I calculated the density and maximum zone-centre phonon frequency without LO shift of 21 crystals that contain lead with SevenNet-l3i5. The program used was SevenNet 0.13.0. The results are collected in the table.

| crystal | density (g/cm³) | max. phonon at Γ, no LO shift (cm⁻¹) |
|---|---|---|
| SrFePb2S6 (I-42m) | 4.693 | 535 |
| ZrSnPb2O6 (Cm) | 8.045 | 658 |
| CaPb2TeO6 (Fm-3m) | 7.640 | 738 |
| Fe3SnPb (R-3m) | 9.616 | 238 |
| TaReSi2Pb2 (C2/m) | 12.712 | 311 |
| ZrRuPb2O6 (I4mm) | 8.522 | 822 |
| HfTi2Pb3O9 (Cmmm) | 8.717 | 769 |
| SrHf2PbO6 (Amm2) | 8.616 | 727 |
| RbPbI3 (cubic perovskite) | 4.350 | 69 |
| Pb2TeO5 (C2/m) | 6.928 | 723 |
| SrZrSnPbO6 (Pm) | 6.831 | 712 |
| Al2SnPbO6 (R32) | 7.201 | 750 |
| BePbSeS (Pmm2) | 5.612 | 521 |
| SnPb2TeSe2 (P-3m1) | 7.334 | 148 |
| Zr2SnPbO6 (P4/mmm) | 6.758 | 729 |
| Pb4Sb2O (I4/mmm) | 8.802 | 185 |
| ZrHfPb2O6 (Fm-3m) | 8.852 | 808 |
| ZrHf2Pb3O9 (Pmm2) | 9.113 | 691 |
| BaSrPb2S6 (I-42m) | 4.696 | 508 |
| KScPb2O6 (Amm2) | 6.198 | 589 |
| HfSn2Pb3O9 (P4/mmm) | 9.248 | 716 |

The density ranges from 4.350 g/cm³ for RbPbI3 to 12.712 g/cm³ for TaReSi2Pb2. In this table, the density and the maximum zone-centre phonon frequency without LO shift are not clearly related. Compare HfTi2Pb3O9 and Pb4Sb2O. Their density is almost the same, 8.717 g/cm³ and 8.802 g/cm³. Their maximum zone-centre phonon frequency without LO shift is not, with 769 cm⁻¹ for HfTi2Pb3O9 and 185 cm⁻¹ for Pb4Sb2O.